Table of mean nearest-neighbour distance and bulk modulus for crystals that contain magnesium

The table lists the mean nearest-neighbour distance and bulk modulus of 12 crystals that contain magnesium. All values were calculated with MACE-MPA-0 in MACE 0.3.16.

| crystal | structure | mean nearest-neighbour distance (Å) | bulk modulus (GPa) |
|---|---|---|---|
| Mg3Te2Se | P-3m1 | 2.89 | 48 |
| MgSnSeC | Amm2 | 2.29 | 70 |
| Mg6TeSe3S2 | Pm | 2.55 | 48 |
| MgPtO2 | R-3m | 1.98 | 115 |
| Mg3CdO4 | P3m1 | 2.01 | 101 |
| MgMnCd2S4 | Pm | 2.47 | 54 |
| Mg2SiGeN4 | Pc | 1.87 | 156 |
| Mg3ZnCd2O6 | Pm | 2.03 | 97 |
| Li4Mg4AsP3 | P-43m | 2.61 | 59 |
| Mg4CdO5 | R-3m | 2.16 | 145 |
| Mg3SeO6 | R-3 | 1.90 | 133 |
| MgCu5O6 | Cm | 1.96 | 127 |

The mean nearest-neighbour distance is largest for Mg3Te2Se, with 2.89 Å. It is smallest for Mg2SiGeN4, with 1.87 Å. Most crystals with a higher bulk modulus have a smaller mean nearest-neighbour distance. The rule is not strict. The tendency fails for Mg4CdO5 and MgPtO2. Of the two, Mg4CdO5 has the higher bulk modulus, with 145 GPa against 115 GPa. But the mean nearest-neighbour distance of Mg4CdO5 is larger: 2.16 Å against 1.98 Å.